# Results for crystals that contain ruthenium: density and mean nearest-neighbour distance

The following table gives the density and mean nearest-neighbour distance for 7 crystals that contain ruthenium. The values are results of CHGNet 0.3.0 calculations run in the chgnet package. No calculation is involved in the mean atomic mass, which is fixed by the chemical formula.

| crystal | structure | mean atomic mass (u) | density (g/cm³) | mean nearest-neighbour distance (Å) |
|---|---|---|---|---|
| Sr2ZrRuO6 | I4/m | 46.35 | 5.72 | 2.15 |
| V3Co2RuSi3 | Imm2 | 50.67 | 5.71 | 2.36 |
| LaScRuBiO6 | R3 | 58.99 | 7.36 | 2.14 |
| Fe2NiRu | P4/mmm | 67.86 | 9.22 | 2.51 |
| CeRuPO | P4/nmm | 72.04 | 7.46 | 2.35 |
| RuSe2 | rutile | 86.34 | 6.96 | 2.47 |
| Y3Ru | Pnma | 91.95 | 5.68 | 2.82 |

The mean nearest-neighbour distance ranges from 2.14 Å for LaScRuBiO6 to 2.82 Å for Y3Ru. The mean atomic mass and the mean nearest-neighbour distance show a broad tendency to go together. Crystals with a higher mean atomic mass mostly also have a larger mean nearest-neighbour distance. A counterexample is provided by LaScRuBiO6 and Sr2ZrRuO6. The former has the higher mean atomic mass, 58.99 u as opposed to 46.35 u, but the smaller mean nearest-neighbour distance, 2.14 Å as opposed to 2.15 Å.